How point defects in crystals that contain mercury compare in maximum shift of a host atom and outward shift of the neighbours

MACE calculations at the MACE-MPA-0+D3(BJ) level supplied the maximum shift of a host atom and outward shift of the neighbours of the 16 point defects in crystals that contain mercury collected here.

| crystal | crystal structure | defect | max. shift of a host atom (Å) | mean outward shift of neighbours (Å) |
|---|---|---|---|---|
| Cu2HgGeS4 | I-42m | Ge-on-Hg antisite, +1.5% biaxial strain in the (001) plane, cell of 32 atoms | 0.06 | 0.06 |
| Zn2CdHg3Se3S3 | P31m | S-on-Se antisite, cell of 36 atoms | 0.10 | -0.09 |
| Cd3HgSeS3 | P3m1 | Cd vacancy (next to 4 S), cell of 31 atoms | 0.21 | -0.20 |
| ZnHgS2 | P3m1 | Hg-on-Zn antisite, cell of 36 atoms | 0.22 | 0.19 |
| CdHgS2 | P3m1 | Hg vacancy (site 2 of 3), cell of 35 atoms | 0.27 | -0.26 |
| HgCdTe2 | Cm | Cd vacancy (site 1 of 3), cell of 35 atoms | 0.33 | -0.29 |
| MgZnHgTe3 | P3m1 | Te-on-Zn antisite, cell of 24 atoms | 0.34 | 0.22 |
| Cd3Hg3Se4S2 | P3m1 | Hg vacancy (site 2 of 3), cell of 35 atoms | 0.35 | -0.33 |
| MgHgTeSe | R3m | Mg vacancy, cell of 27 atoms | 0.37 | -0.08 |
| Hg2GeO4 | Fddd | Hg-on-Ge antisite, cell of 28 atoms | 0.52 | 0.42 |
| Zn2CdHgS4 | Cm | S vacancy (next to 3 Cd and 1 Zn), +1% biaxial strain in the (10-10) plane, cell of 31 atoms | 0.53 | -0.28 |
| MgHgS2 | R3m | S vacancy (next to 3 Hg and 1 Mg), cell of 27 atoms | 0.66 | -0.37 |
| Hg2SO4 | P2/c | Hg vacancy, cell of 27 atoms | 0.68 | 0.01 |
| Hg2SiO4 | Fddd | O vacancy, cell of 27 atoms | 0.91 | 0.26 |
| CdHg4S5 | I-4m2 | S vacancy (site 3 of 3), cell of 29 atoms | 0.92 | -0.33 |
| Cd4Hg2Se3S3 | Cm | Se vacancy (next to 3 Cd and 1 Hg), cell of 23 atoms | 1.76 | -0.19 |

There is no obvious trend linking outward shift of the neighbours to maximum shift of a host atom among these crystals. Of all the crystals listed, the Se vacancy in Cd4Hg2Se3S3 has the largest maximum shift of a host atom (1.76 Å) and the Ge-on-Hg antisite in Cu2HgGeS4 the smallest maximum shift of a host atom (0.06 Å).